We calculated the maximum atomic spin moment and formation energy of 14 crystals of space group Cmcm with PBE, using VASP, and collect the values below.

| crystal | max. spin moment of an atom (μB) | formation energy (eV/atom) |
|---|---|---|
| Y2Ga9Co3 | 0.00 | -0.485 |
| Ni3SiC | 0.00 | -0.017 |
| Y3NiB5C2 | 0.00 | -0.304 |
| Zr2NiSi4 | 0.00 | -0.678 |
| Hf3Fe2Si3 | 0.00 | -0.768 |
| Sc3Co2Ge3 | 0.00 | -0.737 |
| Sc3Fe2Ge3 | 0.00 | -0.633 |
| V3Ni2Ge3 | 0.01 | -0.221 |
| Sc2Al3Fe4B3 | 0.53 | -0.396 |
| Ta3Mn4C7 | 1.96 | 0.195 |
| LaFeSn2 | 2.07 | -0.353 |
| Mg4InFe | 2.35 | 0.137 |
| La2Zn3Fe2Sn | 2.45 | -0.178 |
| Mn4InCd9 | 3.55 | 0.210 |

The table shows a tendency for the formation energy to rise along with the maximum atomic spin moment. Compare Sc2Al3Fe4B3 and Ni3SiC: the maximum atomic spin moment is 0.53 μB for Sc2Al3Fe4B3 and 0.00 μB for Ni3SiC, while the formation energy is -0.396 eV/atom and -0.017 eV/atom. Against the tendency, the formation energy of Sc2Al3Fe4B3 is lower. The comparison of La2Zn3Fe2Sn with Ta3Mn4C7 gives one more exception. With 2.45 μB, the maximum atomic spin moment of La2Zn3Fe2Sn is larger than the 1.96 μB of Ta3Mn4C7, but the formation energy of La2Zn3Fe2Sn is lower, -0.178 eV/atom against 0.195 eV/atom. Averaged over the 3 crystals that contain scandium, the formation energy is -0.589 eV/atom. The remaining crystals average -0.224 eV/atom. Of all entries, Mn4InCd9 has the highest formation energy, 0.210 eV/atom, and Hf3Fe2Si3 the lowest, -0.768 eV/atom.